## Point defects in crystals that contain iridium and their calculated defect formation energy and maximum shift of a host atom

Calculations with the unnamed plane-wave code at the PBEsol level yielded the defect formation energy and maximum shift of a host atom reported below for 6 point defects in crystals that contain iridium.

| crystal | crystal structure | defect | defect formation energy (eV) | max. shift of a host atom (Å) |
|---|---|---|---|---|
| Ir | fcc | Ir interstitial, cell of 28 atoms | 11.80 | 0.4 |
| IrWO5 | Amm2 | O vacancy (next to 2 W), cell of 27 atoms | 4.96 | 0.2 |
| Sr3Ir2O7 | Ccce | O vacancy (site 1 of 3), cell of 47 atoms | 3.84 | 0.3 |
| Al4CoIr2 | R-3m | Al vacancy (11-fold site), cell of 27 atoms | 3.74 | 0.1 |
| Nb3Ir | Pm-3n | Ir vacancy, cell of 31 atoms | 3.53 | 0.0 |
| Ga3Co2Ir | P4/mmm | Ir vacancy, cell of 23 atoms | 0.73 | 0.1 |

In general, a larger maximum shift of a host atom goes along with a higher defect formation energy in this set. For the O vacancy in Sr3Ir2O7 and the O vacancy in IrWO5 the tendency does not hold. With 0.3 Å, the maximum shift of a host atom of the O vacancy in Sr3Ir2O7 is larger than the 0.2 Å of the O vacancy in IrWO5, yet its defect formation energy, 3.84 eV, is lower than 4.96 eV. The defect formation energy is highest for the Ir interstitial in Ir (11.80 eV) and lowest for the Ir vacancy in Ga3Co2Ir (0.73 eV).